# Computed outward shift of the neighbours, maximum atomic spin moment and maximum gap near the Fermi level across point defects in crystals that contain nitrogen

Here are 7 point defects in crystals that contain nitrogen, with their outward shift of the neighbours, maximum atomic spin moment and maximum gap near the Fermi level as calculated with r2SCAN using VASP 6.6.1.

```
crystal   crystal structure                                     defect  mean outward shift of neighbours (Å)  max. spin moment of an atom (μB)  max. gap near the Fermi level (eV)
CaLiN                  Pnma               Ca vacancy, cell of 23 atoms                                 -0.41                             0.464                                1.24
ScN             zinc blende                N vacancy, cell of 31 atoms                                  0.07                             0.042                                1.38
KMgScN2               P-4m2               Mg vacancy, cell of 39 atoms                                  0.17                             0.257                                1.50
Al3AsPN                Imm2                N vacancy, cell of 29 atoms                                  0.18                             0.039                                0.30
GaAlN2                   Cm  N vacancy (site 3 of 6), cell of 35 atoms                                 -0.04                             0.177                                2.09
Si3Sn3N8                 C2  N vacancy (site 3 of 4), cell of 27 atoms                                  0.18                             0.169                                0.85
AlGaInN3               P3m1               Al vacancy, cell of 23 atoms                                  0.29                             0.593                                0.35
```

Looking at outward shift of the neighbours alone, the Al vacancy in AlGaInN3 leads with 0.29 Å, and the Ca vacancy in CaLiN trails with -0.41 Å. As a rule, the outward shift of the neighbours falls as the maximum gap near the Fermi level rises in this table. The Mg vacancy in KMgScN2 and the Ca vacancy in CaLiN go against this tendency. The Mg vacancy in KMgScN2 has the larger maximum gap near the Fermi level (1.50 eV against 1.24 eV), yet its outward shift of the neighbours is larger than that of the Ca vacancy in CaLiN: 0.17 Å compared with -0.41 Å.